Using Quantum ESPRESSO 7.5 and the PBEsol method, we computed the density of states near the Fermi level, surface energy, work function and band gap for 7 films with (11-20) faces, and the table gathers them in one place.

| crystal | crystal structure | film | DOS within 0.2 eV of the Fermi level (states/eV per atom) | surface energy (J/m²) | work function (eV) | band gap (eV) |
|---|---|---|---|---|---|---|
| ZrNbCN(11-20) | R3m | 6.4 Å | 0.4 | 3.1 | 3.496 | 0.00 |
| CdNiHg2Pb2(11-20) | R-3m | 7.0 Å | 0.5 | 0.5 | 4.044 | 0.00 |
| Ti2N(11-20) | R-3m | 6.0 Å | 1.0 | 3.0 | 3.293 | 0.00 |
| ZnCuSe2(11-20) | R3m | 3.9 Å | 0.8 | 0.4 | 5.749 | 0.00 |
| Si3C(11-20) | P3m1 | 5.1 Å | 0.5 | 1.1 | 5.193 | 0.00 |
| CoNi(11-20) | WC type | 3.7 Å | 1.6 | 2.9 | 4.658 | 0.00 |
| NiSe(11-20) | R3m | 4.9 Å | 0.7 | 0.7 | 4.899 | 0.00 |

The surface energy and the work function are broadly linked in an inverse way, in that crystals with a higher surface energy mostly show a smaller work function. One exception is Si3C(11-20). Its surface energy of 1.1 J/m² is higher than the 0.5 J/m² of CdNiHg2Pb2(11-20), but its work function, at 5.193 eV, is larger than that of CdNiHg2Pb2(11-20), at 4.044 eV.